# Maximum zone-centre phonon frequency without LO shift and minimum optical phonon frequency of crystals that contain gallium

The values below are calculated with PBE+D3(BJ)-ATM in the unnamed plane-wave code and cover the maximum zone-centre phonon frequency without LO shift and minimum optical phonon frequency of 6 crystals that contain gallium. The mean atomic mass is fixed by the formula and needs no calculation.

| crystal | structure | mean atomic mass (u) | max. phonon at Γ, no LO shift (cm⁻¹) | min. optical phonon at Γ (cm⁻¹) |
|---|---|---|---|---|
| GaPO4 | I-4 | 27.4 | 1015 | 138.77 |
| GaN | wurtzite | 41.9 | 672 | 135.62 |
| GaN | P6_3/mmc | 41.9 | 647 | -354.56 |
| AlGaIn2O6 | P-6m2 | 42.2 | 710 | 86.49 |
| AlGaIn2S6 | P-6m2 | 51.9 | 440 | -117.75 |
| AlGaIn2Se6 | P-6m2 | 80.0 | 350 | -118.26 |

With 1015 cm⁻¹, GaPO4 tops the table in maximum zone-centre phonon frequency without LO shift, and AlGaIn2Se6 comes last with 350 cm⁻¹. The mean atomic mass and the maximum zone-centre phonon frequency without LO shift run in opposite directions, with a higher mean atomic mass generally going with a lower maximum zone-centre phonon frequency without LO shift. The tendency does not hold for AlGaIn2O6 and GaN (P6_3/mmc). With a mean atomic mass of 42.2 u, AlGaIn2O6 exceeds GaN (P6_3/mmc) (41.9 u) in this respect, but its maximum zone-centre phonon frequency without LO shift of 710 cm⁻¹ is higher than that of GaN (P6_3/mmc), which is 647 cm⁻¹. Crystals that contain indium, 3 in number, reach a mean maximum zone-centre phonon frequency without LO shift of 500 cm⁻¹, while the others reach 778 cm⁻¹. In the series AlGaIn2O6 710 cm⁻¹, AlGaIn2S6 440 cm⁻¹, AlGaIn2Se6 350 cm⁻¹, where only one element moves down its group, the maximum zone-centre phonon frequency without LO shift falls at every step. In the phonon table, we report imaginary frequencies as negative values. Any such value means that the structure is unstable in the given form.